Listed are 9 films that contain sulfur with their surface energy and work function, as calculated with PBE in GPAW.

| crystal | crystal structure | film | surface energy (J/m²) | work function (eV) |
|---|---|---|---|---|
| SnS2(110) | Pa-3 | 9.0 Å | -0.1 | 5.393 |
| TiS2(001) | Fd-3m | 12.0 Å | 0.4 | 5.795 |
| ZnCuSeS(11-20) | P3m1 | 7.6 Å | 0.4 | 5.710 |
| ReTeS(001) | F-43m | 10.2 Å | 0.5 | 4.625 |
| CrCuS2(11-20) | R3m | 5.3 Å | 0.6 | 5.034 |
| BaS2(100) | Cmmm | 6.5 Å | 0.9 | 3.573 |
| NaMo3S3(0001) | P6_3/m | 6.6 Å | 1.0 | 4.147 |
| TaInS2(11-20) | P-6m2 | 10.0 Å | 1.0 | 4.127 |
| TiS(11-20) | WC type | 8.2 Å | 1.6 | 3.685 |

The work function is largest for TiS2(001), at 5.795 eV, and smallest for BaS2(100), at 3.573 eV. A larger work function generally goes with a lower surface energy in this set. TiS2(001) departs from this. Its work function is larger than that of SnS2(110) (5.795 eV against 5.393 eV), yet its surface energy is higher (0.4 J/m² against -0.1 J/m²).